# Calculated minimum direct gap, electron affinity and ionisation energy for films with (010) faces

PBE calculations in VASP 6.6.1 supply the minimum direct gap, electron affinity and ionisation energy for the 10 films with (010) faces of this table. Before these calculations, the structures had been relaxed with PBEsol.

```
crystal          crystal structure    film  minimum direct gap (eV)  electron affinity (eV)  ionisation energy (eV)
SnPb4Se5(010)                 R-3m   8.6 Å                     0.86                   3.664                     4.5
Si2CN4(010)                 P2_1/m   6.9 Å                     0.92                   4.291                     5.2
Pb5Te2Se2S(010)                R3m   8.8 Å                     1.10                   3.691                     4.7
Pb2TeS(010)                   C2/m   4.4 Å                     1.62                   3.261                     4.8
HfO2(010)                   P2_1/c  10.3 Å                     1.76                   1.868                     3.6
ZnSiS3(010)                     Cc  22.2 Å                     2.10                   4.233                     6.0
AlInO3(010)                     Cc  12.1 Å                     2.18                   4.390                     6.5
GaAlN2(010)                 Pmc2_1  16.3 Å                     2.47                   3.463                     5.8
YNbO4(010)                    C2/c   5.5 Å                     4.02                   3.032                     7.1
AlHO2(010)                    Pnma   5.7 Å                     4.45                   2.762                     7.2
```

AlHO2(010) has the largest minimum direct gap in the table (4.45 eV). The smallest belongs to SnPb4Se5(010) (0.86 eV). In most cases, a crystal with a larger minimum direct gap also has a higher ionisation energy. Compared with Si2CN4(010), HfO2(010) has the larger minimum direct gap (1.76 eV against 0.92 eV) and still the lower ionisation energy (3.6 eV against 5.2 eV). Averaged over the 4 crystals that contain oxygen, the minimum direct gap is 3.10 eV, against 1.51 eV for the rest.